**Calculated maximum atomic spin moment and maximum gap near the Fermi level of point defects in crystals that contain manganese**

This section reports the maximum atomic spin moment and maximum gap near the Fermi level of 6 point defects in crystals that contain manganese. The values were computed at the revPBE level using SIESTA 5.4.2. The geometries used here come from an earlier relaxation with PBE.

| crystal | crystal structure | defect | max. spin moment of an atom (μB) | max. gap near the Fermi level (eV) |
|---|---|---|---|---|
| CaMnF4 | I4/mcm | Ba-doped, cell of 24 atoms | 4.669 | 2.6 |
| MnZnF4 | Cmmm | F vacancy (next to 2 Mn and 1 Zn), cell of 23 atoms | 4.644 | 1.0 |
| Li2MnCl4 | I4/mmm | Li-on-Mn antisite, cell of 28 atoms | 4.554 | 1.9 |
| K2MnTe2 | Ibam | 25% Sb | 4.369 | 0.5 |
| Ti2MnNiO6 | R3 | Ti-on-Mn antisite, cell of 40 atoms | 4.340 | 0.6 |
| MnZnO2 | P1 | O vacancy (site 3 of 4), cell of 31 atoms | 4.336 | 0.9 |

The table shows a tendency for the maximum atomic spin moment to grow as the maximum gap near the Fermi level grows. The tendency does not hold for the O vacancy in MnZnO2 and K2MnTe2 with 25% Sb: the O vacancy in MnZnO2 has the larger maximum gap near the Fermi level, 0.9 eV against 0.5 eV, but a smaller maximum atomic spin moment, 4.336 μB against 4.369 μB. The maximum gap near the Fermi level ranges from 0.5 eV for K2MnTe2 with 25% Sb to 2.6 eV for Ba-doped CaMnF4.